Each row is one of 12 crystals of space group P3m1 that contain bismuth. The columns give lattice parameter a, shear modulus and elastic constant C33. Every value was calculated with PET-OMAD-S, using UPET 0.3.1.

```
crystal	a (Å)	shear modulus (GPa)	C33 (GPa)
CaPb2BiAs	5.1543	5	43.28
BaSrHgBi2	4.9904	14	50.03
Ca2Mg4Bi3Sb	4.7033	25	61.33
Ga3In2AuBi6	4.5402	10	61.09
InCuAu2Bi	4.5144	10	104.99
Ga2InBiSb2	4.4650	21	82.67
Ga3Bi2Sb	4.4184	19	79.17
CuAuSnBi	4.3480	24	132.53
Ga2InBiAs2	4.2552	24	96.12
Al2InBiAs2	4.1780	20	101.77
AlIn2BiP2	4.1696	15	100.28
Ga2InBiP2	4.1342	25	108.36
```

The largest lattice parameter a belongs to CaPb2BiAs, at 5.1543 Å. The smallest belongs to Ga2InBiP2, at 4.1342 Å. The trend is negative. A higher elastic constant C33 usually comes with a smaller lattice parameter a.

InCuAu2Bi goes against this trend. Its elastic constant C33 is higher than that of Ga2InBiAs2, 104.99 GPa against 96.12 GPa. Yet its lattice parameter a is larger, 4.5144 Å against 4.2552 Å. Split the table by whether the crystals contain indium. The 7 that do average 4.3224 Å in lattice parameter a. The rest average 4.7229 Å. Along Ga2InBiP2 4.1342 Å, Ga2InBiAs2 4.2552 Å, Ga2InBiSb2 4.4650 Å, one element moves down a group. The lattice parameter a goes up without a break.

The results do not establish that every crystal can be made. Some exist only on paper.